For 7 films with (11-20) faces that contain phosphorus I computed mean nearest-neighbour distance, band gap, surface energy and ionisation energy at the r2SCAN level in VASP 6.6.1. The table gives the values.

```
crystal           crystal structure    film  mean nearest-neighbour distance (Å)  band gap (eV)  surface energy (J/m²)  ionisation energy (eV)
B2PN(11-20)                     R3m   7.2 Å                                 1.63          0.532                  0.570                    5.20
GaInP2(11-20)                   R3m   6.0 Å                                 2.39          0.814                  0.796                    5.53
InBP2(11-20)                   P3m1   7.2 Å                                 2.09          0.871                  0.109                    5.02
AlGeP(11-20)                   P3m1   3.9 Å                                 2.31          1.301                  0.852                    5.46
BaCd2P2(11-20)                P-3m1   4.5 Å                                 2.68          1.382                  0.644                    4.07
Al4SbAs2P(11-20)               P3m1  10.2 Å                                 2.43          1.396                  0.650                    5.21
Ca2PI(11-20)                   R-3m   4.3 Å                                 2.81          1.989                  0.653                    4.05
```

The largest band gap in the table belongs to Ca2PI(11-20) (1.989 eV), the smallest to B2PN(11-20) (0.532 eV). Sorting by mean nearest-neighbour distance shows a tendency: the crystals with a larger mean nearest-neighbour distance mostly have a larger band gap. This does not hold for GaInP2(11-20) and InBP2(11-20). Although GaInP2(11-20) has the larger mean nearest-neighbour distance (2.39 Å against 2.09 Å), its band gap of 0.814 eV is smaller than that of InBP2(11-20), 0.871 eV.